# Calculated elastic constant C44, elastic constant C11, elastic constant C12 and longitudinal speed of sound of crystals of two elements

Listed here are 8 crystals of two elements with their elastic constant C44, elastic constant C11, elastic constant C12 and longitudinal speed of sound, calculated at the SOGGA level using VASP.

```
crystal	C44 (GPa)	C11 (GPa)	C12 (GPa)	longitudinal speed of sound (km/s)
Nb3W (Fm-3m)	40.5	326	165.43	5.041
HfSe (NiAs type)	157.5	226	94.12	4.868
NiSe (NiAs type)	27.3	199	135.81	4.905
ZrSe (NiAs type)	153.6	193	92.47	5.802
InP (rock salt)	26.5	181	43.92	4.846
InAs (rock salt)	15.8	162	33.23	4.028
PtPb2 (fluorite)	11.4	128	67.74	2.850
MnSe (NiAs type)	45.6	84	31.61	3.757
```

ZrSe has the highest longitudinal speed of sound in the table, at 5.802 km/s, while PtPb2 has the lowest, at 2.850 km/s. Where one crystal has a higher longitudinal speed of sound than another, its elastic constant C11 is in most cases higher too. The tendency does not hold for ZrSe and HfSe. The longitudinal speed of sound is 5.802 km/s for ZrSe and 4.868 km/s for HfSe, so it is higher for ZrSe, whereas the elastic constant C11 of ZrSe (193 GPa) is lower than that of HfSe (226 GPa).